Using the unnamed code with PBEsol, I obtained maximum zone-centre phonon frequency without LO shift and density for 16 crystals of two elements. These are listed in the table.

```
crystal	max. phonon at Γ, no LO shift (cm⁻¹)	density (g/cm³)
SiO2 (C222_1)	1234	2.174
Si4C (R3m)	715	2.636
Sc2O3 (Ia-3)	655	3.907
Be3Al (P-6m2)	562	2.077
Ti4Al3 (P6/mmm)	500	4.065
Ga2S3 (Imm2)	393	3.676
Rh3Si2 (P-3m1)	370	8.870
CoAs2 (P2_1/c)	332	7.700
InP (Pa-3)	328	5.255
TiMo3 (Immm)	304	9.129
WAs2 (C2/m)	296	11.075
ZnAs (Pbca)	251	6.128
TiNi (CsCl type)	213	6.753
TaAs2 (P6_222)	208	11.173
CrPt3 (Cu3Au type)	207	18.378
In3Pd (Immm)	198	8.431
```

In most cases a higher maximum zone-centre phonon frequency without LO shift goes along with a lower density. Rh3Si2 and ZnAs are an exception. Rh3Si2 has the higher maximum zone-centre phonon frequency without LO shift (370 cm⁻¹ against 251 cm⁻¹). Yet its density is higher, at 8.870 g/cm³ against 6.128 g/cm³.

The largest value of density in this set, 18.378 g/cm³, is that of CrPt3. The smallest, 2.077 g/cm³, is that of Be3Al. I obtain almost equal maximum zone-centre phonon frequencies without LO shift for TaAs2 and CrPt3, 208 cm⁻¹ and 207 cm⁻¹, yet a density of 11.173 g/cm³ for TaAs2 and 18.378 g/cm³ for CrPt3.